Computed bulk modulus, Young's modulus and Debye temperature of crystals that contain niobium

For 19 crystals that contain niobium, the bulk modulus, Young's modulus and Debye temperature were computed with MACE using MACE-MPA-0. The values are collected in the table below.

| crystal | bulk modulus (GPa) | Young's modulus (GPa) | elastic Debye temperature (K) |
|---|---|---|---|
| Ta4NbMo3C4 (Pm) | 270 | 289.91 | 425.83 |
| TaNb7C4N4 (C2) | 327 | 293.05 | 530.18 |
| Nb2MoCN2 (P-6m2) | 325 | 286.26 | 543.14 |
| NbOsO4 (Cmmm) | 215 | 115.10 | 331.10 |
| LaYNb2O8 (C2) | 120 | 126.26 | 410.82 |
| TaNbVN3 (Pm) | 322 | 345.96 | 558.54 |
| Ti3Nb2N5 (R-3m) | 276 | 359.44 | 708.50 |
| TiNbMo2N4 (P3m1) | 374 | 463.21 | 728.25 |
| Nb2Cd3Bi4 (P-43m) | 47 | 22.89 | 107.86 |
| Hf3NbO8 (P2/m) | 210 | 231.61 | 466.56 |
| Nb2AsP (Pmm2) | 192 | 250.71 | 475.84 |
| Nb2Co5Ir (Amm2) | 255 | 274.43 | 439.57 |
| Sr3Ta2NbO9 (P-3m1) | 177 | 194.99 | 452.95 |
| Na3NbH6O7 (R3) | 38 | 48.60 | 408.04 |
| LuNbO4 (P2/c) | 148 | 161.86 | 412.76 |
| ScNbGa2 (Pmmm) | 114 | 146.46 | 375.47 |
| Nb3SnPb2O9 (P4/mmm) | 185 | 131.88 | 350.29 |
| NbAg3Te3Se (Ima2) | 20 | 26.92 | 142.75 |
| TiNbO4 (Pmn2_1) | 195 | 199.58 | 577.25 |

A higher Young's modulus generally goes along with a higher bulk modulus in this table. Counter to this trend, the Young's modulus of Sr3Ta2NbO9 (194.99 GPa) is higher than that of NbOsO4 (115.10 GPa), and yet the bulk modulus of Sr3Ta2NbO9 (177 GPa) is lower than that of NbOsO4 (215 GPa). A mean Young's modulus of 349.58 GPa holds for the 5 crystals that contain nitrogen, and one of 158.66 GPa for all other entries.